# On the minimum optical phonon frequency and maximum zone-centre phonon frequency without LO shift of crystals that contain oxygen

For 11 crystals that contain oxygen, the table gives the minimum optical phonon frequency and maximum zone-centre phonon frequency without LO shift as calculated with SevenNet-0 in SevenNet. Mean atomic masses are given by the formula of each crystal and are not calculated results.

| crystal | structure | min. optical phonon at Γ (cm⁻¹) | mean atomic mass (u) | max. phonon at Γ, no LO shift (cm⁻¹) |
|---|---|---|---|---|
| Hf2GeO6 | Immm | -232.7 | 58.4 | 666 |
| BaAl2SnO6 | I-42m | -188.5 | 40.6 | 662 |
| ZrHfPb2O6 | Fm-3m | -175.2 | 78.0 | 806 |
| HfTi2VO8 | Cmm2 | -119.2 | 37.8 | 761 |
| Ba3SrBi2O9 | P-3m1 | -113.7 | 70.8 | 636 |
| BaLaInO4 | I4mm | -106.7 | 65.0 | 595 |
| Hf2SiPbO8 | P3m1 | -87.0 | 60.0 | 1024 |
| Sr2ZrHfO6 | I4/m | -82.9 | 54.1 | 785 |
| Na2CoNiO4 | P-3m1 | -54.8 | 28.5 | 416 |
| La4PClO4 | C2/m | 39.0 | 68.6 | 427 |
| MgZnSiO4 | Imma | 105.9 | 26.0 | 803 |

Between maximum zone-centre phonon frequency without LO shift and minimum optical phonon frequency, the values in the table reveal no clear connection. The maximum zone-centre phonon frequency without LO shift ranges from 416 cm⁻¹ for Na2CoNiO4 to 1024 cm⁻¹ for Hf2SiPbO8. A mean maximum zone-centre phonon frequency without LO shift of 808 cm⁻¹ is found for the 5 crystals that contain hafnium, compared with 590 cm⁻¹ for the rest.

A negative frequency in the table should be read as an imaginary one. It signals that this form of the structure is not stable.